For 20 crystals that contain titanium, the Fermi velocity and density of states near the Fermi level were calculated with PBE using FLEUR MaX-R8.1, and the results are collected in the table below. The crystal structures were relaxed beforehand with PBEsol. Unlike the other columns, the mean atomic mass requires no calculation, as it is fixed by the formula.

```
crystal	structure	mean Fermi velocity (×10⁵ m/s)	mean atomic mass (u)	DOS within 0.2 eV of the Fermi level (states/eV per atom)
Ti2CN	P4/mmm	6.068	30	0.3
TiGa3	I4/mmm	5.567	64	0.4
TiNbAl2	Cmmm	4.277	49	0.6
TiGa2Ag	I-4m2	4.219	74	0.7
ZrTiGe2	R-3m	4.026	71	0.3
TiAl2Cu	P-6m2	3.958	41	0.4
TiCoPtRu	Pmmm	3.498	101	1.0
TiZn2Pd	P4/mmm	3.457	71	0.8
TiAg2Au	P4/mmm	3.146	115	0.7
Ti2N	R-3m	3.066	37	0.8
TiTaCo2	P4/mmm	2.779	87	1.1
Ti2CoCu	P4/mmm	2.738	55	1.1
TiTaC	P3m1	2.718	80	1.0
TiNbB	P3m1	2.676	51	0.7
TiNbC	P3m1	2.624	51	1.0
TiCu2Au	P4/mmm	2.617	93	0.8
TiAg3	Cu3Au type	2.436	93	1.4
TiWSi	P3m1	2.136	87	0.6
Ti3Ag	Cu3Au type	1.525	63	1.8
Li3Ti	Cu3Au type	1.295	17	1.7
```

At 6.068 ×10⁵ m/s, the Fermi velocity of Ti2CN is the highest in the set. At the other end, Li3Ti has a Fermi velocity of 1.295 ×10⁵ m/s. Sorting the table by density of states near the Fermi level shows the Fermi velocity generally decreasing, with some exceptions. The tendency does not hold for TiCoPtRu and TiWSi. The density of states near the Fermi level is 1.0 states/eV per atom for TiCoPtRu and 0.6 states/eV per atom for TiWSi, while the Fermi velocity is 3.498 ×10⁵ m/s and 2.136 ×10⁵ m/s respectively, so the Fermi velocity of TiCoPtRu is higher.